We calculated the volume per atom and density of 9 crystals that contain bromine with PBE, using VASP. The results are shown in the table below.

```
crystal     structure  volume per atom (Å³)  density (g/cm³)
Re2Br    antifluorite                 17.11            14.63
TlBr        CsCl type                 33.26             7.10
Ti3Br      Cu3Au type                 17.02             5.45
ZrBr5           F-43m                 26.08             5.21
SnH2Br2        I4/mmm                 18.87             4.94
MoBr6            C2/m                 33.69             4.05
NbBr3          P4/mmm                 35.64             3.88
BaBr             Pmmm                 50.50             3.57
FeBr4           I-43m                 43.47             2.87
```

The volume per atom spans a range from 17.02 Å³ for Ti3Br up to 50.50 Å³ for BaBr. These are the smallest and largest values in the table. As a rule, crystals with a higher density have a smaller volume per atom, though the rule does not hold in every case. One exception is given by TlBr and SnH2Br2, with values of density of 7.10 g/cm³ and 4.94 g/cm³ and values of volume per atom of 33.26 Å³ and 18.87 Å³. Here the crystal with the higher density, TlBr, has the larger volume per atom. Density is the mean atomic mass divided by the volume per atom. For TlBr the mean atomic mass is 142.14 u, while for SnH2Br2 it is 56.11 u. This difference in mass explains why TlBr is denser than SnH2Br2, even with its larger volume per atom.